### Table of change in volume per atom, substitution energy and distance to the site's neighbours: point defects in crystals that contain germanium

UPET calculations with PET-OMAD-S gave the change in volume per atom, substitution energy and distance to the site's neighbours of the 11 point defects in crystals that contain germanium set out in the table.

\begin{tabular}{lrrrrr}
\hline
crystal & crystal structure & defect & change in volume (\%) & substitution energy (eV) & mean distance to neighbours (Å) \\
\hline
Si4Ge2SnC3 & R3m & Al-doped, cell of 30 atoms & -0.1 & 0.2 & 1.954 \\
Si3Ge2SnC2 & P3m1 & B-doped, cell of 32 atoms & 0.6 & -1.0 & 1.986 \\
Ge3Sn3N8 & C2 & Sb-doped, cell of 28 atoms & 1.8 & 2.2 & 2.000 \\
GeSiC2 & R3m & Ga-doped, cell of 28 atoms & 1.0 & 0.8 & 2.045 \\
Si4GeC3 & Amm2 & P-doped, cell of 32 atoms & -1.1 & -1.5 & 2.171 \\
LiBe2GePb & P4/nmm & Si-doped, cell of 30 atoms & -0.9 & 0.0 & 2.331 \\
SiGe3 & P2/m & P-doped, cell of 32 atoms & -0.5 & 0.2 & 2.383 \\
Si2GeSn & R3m & As-doped, cell of 28 atoms & -1.6 & -0.1 & 2.432 \\
Ge & P6\_3/mmc & Al-doped, cell of 36 atoms & 0.3 & 0.2 & 2.453 \\
CdGeP2 & I-42d & Mg-doped, cell of 32 atoms & -0.1 & -0.8 & 2.520 \\
Si2Ge3Sn & P3m1 & Bi-doped, cell of 24 atoms & 3.9 & 0.8 & 2.739 \\
\hline
\end{tabular}

Where the substitution energy is higher, the change in volume per atom is mostly larger as well, though not in every case. It does not hold for P-doped SiGe3 against B-doped Si3Ge2SnC2: substitution energy 0.2 eV against -1.0 eV, but change in volume per atom -0.5 % against 0.6 %, so the change in volume per atom of P-doped SiGe3 is smaller.

The same happens with Si-doped LiBe2GePb and Mg-doped CdGeP2. With 0.0 eV for Si-doped LiBe2GePb against -0.8 eV for Mg-doped CdGeP2, Si-doped LiBe2GePb has the higher substitution energy, and still its change in volume per atom (-0.9 %) is smaller than that of Mg-doped CdGeP2 (-0.1 %). The highest substitution energy in the table belongs to Sb-doped Ge3Sn3N8 (2.2 eV), and the lowest to P-doped Si4GeC3 (-1.5 eV).